**Table of gap between filled and empty levels and maximum atomic spin moment for point defects in crystals that contain zirconium**

What follows is a table of gap between filled and empty levels and maximum atomic spin moment for 10 point defects in crystals that contain zirconium, computed with the unnamed plane-wave code at the HSE06 level. The calculations start from crystal structures that had previously been relaxed with PBEsol.

| crystal | crystal structure | defect | gap between filled and empty levels (eV) | max. spin moment of an atom (μB) |
|---|---|---|---|---|
| ZrO2 | P4_2/nmc | Mn-doped, cell of 24 atoms | 3.471 | 2.8 |
| ZrTiO4 | P2/c | V-doped, cell of 36 atoms | 3.160 | 0.7 |
| ZrHfTi2O8 | C222 | Ti vacancy, cell of 35 atoms | 2.609 | 0.6 |
| Zr2HfSnS2O6 | Fmm2 | Cu-doped, cell of 24 atoms | 2.604 | 0.7 |
| Ba2ZrHfO6 | P4/mmm | F interstitial, cell of 31 atoms | 1.666 | 0.7 |
| ZrHfO4 | P-42_1m | Hf vacancy, cell of 23 atoms | 1.365 | 0.9 |
| ZrHf3O8 | Pmm2 | Bi-doped, cell of 24 atoms | 0.920 | 0.1 |
| ZrHf2Si3N8 | P1 | N vacancy (site 8 of 8), cell of 27 atoms | 0.718 | 0.1 |
| ZrHf2TiO8 | Pm | Hf vacancy (site 1 of 2), cell of 23 atoms | 0.390 | 0.8 |
| Ba2ZrTiO6 | Pmm2 | Ti vacancy, cell of 39 atoms | 0.183 | 0.8 |

Splitting the table into the 7 crystals that contain hafnium and all others gives mean maximum atomic spin moments of 0.6 μB and 1.4 μB, respectively. In this table, the maximum atomic spin moment and the gap between filled and empty levels show no clear relation to each other.